The minimum direct gap and lattice parameter b in this table belong to 6 crystals of space group P2/c and result from calculations with AM05 in SIESTA 5.4.2.

| crystal | minimum direct gap (eV) | b (Å) |
|---|---|---|
| MgWO4 | 3.3 | 5.72 |
| YNbO4 | 3.6 | 5.41 |
| YTaO4 | 4.4 | 5.44 |
| LuNbO4 | 3.4 | 5.33 |
| TaInO4 | 3.7 | 5.83 |
| LaNbO4 | 3.5 | 5.68 |

The minimum direct gap ranges from 3.3 eV for MgWO4 up to 4.4 eV for YTaO4. The lattice parameter b and the minimum direct gap show no clear relation in this table.